## Table of crystals that contain selenium with densities of states near the Fermi level

The table holds 13 crystals that contain selenium. It lists their densities of states near the Fermi level. VASP 6.6.1 was used to compute these with r2SCAN+rVV10. A separate relaxation with PBE+D3(BJ) gave the crystal structures. Mean atomic mass is taken from the formula. It is not part of the computed results.

```
crystal             DOS within 0.2 eV of the Fermi level (states/eV per atom)  mean atomic mass (u)
VGaSe2S2 (Pm)                                                            0.40                 57.12
Ti2Se3S (P3m1)                                                           0.22                 60.78
TiSe2 (CdI2 type)                                                        0.25                 68.60
ZnSe (rock salt)                                                         0.18                 72.18
NbWSe2S2 (P-6m2)                                                         0.47                 83.13
NbSe2 (R-3m)                                                             0.56                 83.62
HfTiSe4 (P-3m1)                                                          0.12                 90.37
ZrPtSe3S (P3m1)                                                          0.10                 92.55
TiMoTe2Se2 (P-6m2)                                                       0.44                 92.83
Ta2PdSe4S2 (Cm)                                                          0.13                 94.26
NbMoTe2Se2 (P3m1)                                                        0.53                100.33
HfPt2Se6 (P-3m1)                                                         0.10                115.83
AuSe (rock salt)                                                         0.45                137.97
```

The mean atomic mass and the density of states near the Fermi level seem unrelated in this set.